For each of 9 crystals that contain lithium, the table gives the band gap, transverse speed of sound and Young's modulus, computed with HSE06 using the unnamed code.

```
crystal               band gap (eV)  transverse speed of sound (km/s)  Young's modulus (GPa)
LiGaSe2 (I-42d)                 3.2                              2.18                   50.8
LiGa2AgSe4 (I-4)                2.3                              2.01                   51.9
LiCdAgSiS4 (I-4)                2.8                              2.35                   54.2
Ba2SrCaLi4Bi4 (C2/m)            0.8                              2.01                   56.2
BaSrLi2Bi2 (P-3m1)              1.0                              2.03                   57.0
BaCaLi2Bi2 (P-3m1)              0.7                              2.11                   60.7
LiCoIrSi (F-43m)                0.0                              3.54                  339.0
LiCo2Si (Heusler)               0.0                              4.73                  350.8
LiIr2Si (Heusler)               0.0                              3.20                  378.7
```

On the whole, crystals with a larger band gap have a lower Young's modulus, though the rule is not strict. One pair that breaks the pattern is LiCdAgSiS4 and LiGa2AgSe4. Although LiCdAgSiS4 has a larger band gap (2.8 eV, compared with 2.3 eV for LiGa2AgSe4), its Young's modulus is higher (54.2 GPa, compared with 51.9 GPa).

Whether all of these crystals can be made is a question that calculations of this sort leave open. Some have never existed outside a computer.